**Crystals of space group P4/mmm: net spin moment per atom, degree of spin polarisation near the Fermi level and formation energy**

Using r2SCAN in GPAW, we obtained the net spin moment per atom, degree of spin polarisation near the Fermi level and formation energy of 9 crystals of space group P4/mmm. The table shows them.

```json
[
  {"crystal": "Fe4Co5Ni", "net moment per atom (μB)": 2.129, "degree of spin polarisation (%)": 46.6, "formation energy (eV/atom)": -0.1605},
  {"crystal": "NbCo2Pt", "net moment per atom (μB)": 0.237, "degree of spin polarisation (%)": 41.4, "formation energy (eV/atom)": -0.2905},
  {"crystal": "Mn2Pd5Pt", "net moment per atom (μB)": 1.220, "degree of spin polarisation (%)": 23.5, "formation energy (eV/atom)": -0.3787},
  {"crystal": "TaCrN2", "net moment per atom (μB)": 0.695, "degree of spin polarisation (%)": 20.4, "formation energy (eV/atom)": -0.9231},
  {"crystal": "Sr2TaRuO6", "net moment per atom (μB)": 0.107, "degree of spin polarisation (%)": 82.0, "formation energy (eV/atom)": -2.7063},
  {"crystal": "Ba2TaFeO6", "net moment per atom (μB)": 0.475, "degree of spin polarisation (%)": 70.9, "formation energy (eV/atom)": -2.8577},
  {"crystal": "Sr2TaFeO6", "net moment per atom (μB)": 0.472, "degree of spin polarisation (%)": 65.7, "formation energy (eV/atom)": -2.8890},
  {"crystal": "La2AlRuO6", "net moment per atom (μB)": 0.098, "degree of spin polarisation (%)": 72.8, "formation energy (eV/atom)": -2.9177},
  {"crystal": "Sr2TiVO6", "net moment per atom (μB)": 0.100, "degree of spin polarisation (%)": 99.5, "formation energy (eV/atom)": -3.2141}
]
```

The net spin moment per atom largely runs against the degree of spin polarisation near the Fermi level. Crystals with a higher degree of spin polarisation near the Fermi level mostly show a smaller net spin moment per atom. An exception is Fe4Co5Ni. Its degree of spin polarisation near the Fermi level of 46.6 % is higher than the 20.4 % of TaCrN2. Its net spin moment per atom of 2.129 μB is larger than the 0.695 μB of TaCrN2. For the 5 crystals that contain oxygen, the degree of spin polarisation near the Fermi level averages 78.2 %. The remaining crystals average 33.0 %.